We report here the mean nearest-neighbour distance and band gap of 10 films that contain hafnium. Each value comes from an r2SCAN+D3(BJ)-ATM calculation run in the unnamed plane-wave code.

```
crystal         crystal structure    film  mean nearest-neighbour distance (Å)  band gap (eV)
HfAl(11-20)               WC type  10.7 Å                                2.846           0.00
HfTiSi3Ge(100)                 C2   6.5 Å                                2.536           0.00
HfN(001)                rock salt  13.6 Å                                2.206           0.00
HfTiN2(001)                  Pmmn  15.8 Å                                2.164           0.00
HfTaNbC3(110)                I4mm   9.0 Å                                2.160           0.00
SrHfO3(100)                  Pnma  11.6 Å                                2.106           4.24
HfO2(101)                P4_2/nmc   5.8 Å                                2.082           4.76
ScHfTaO6(100)              P4_2nm   9.6 Å                                1.951           4.17
HfSiO4(010)                  Cmmm  13.0 Å                                1.837           2.16
Hf2CN4(10-11)               P-3m1   5.7 Å                                1.704           3.19
```

When the crystals are compared pairwise, the one with the larger mean nearest-neighbour distance mostly has the smaller band gap. Not every pair follows the rule. For SrHfO3(100) the mean nearest-neighbour distance is 2.106 Å and for HfSiO4(010) it is 1.837 Å, yet the band gap of SrHfO3(100) (4.24 eV) is larger than that of HfSiO4(010) (2.16 eV). The mean nearest-neighbour distance ranges from 1.704 Å for Hf2CN4(10-11) to 2.846 Å for HfAl(11-20).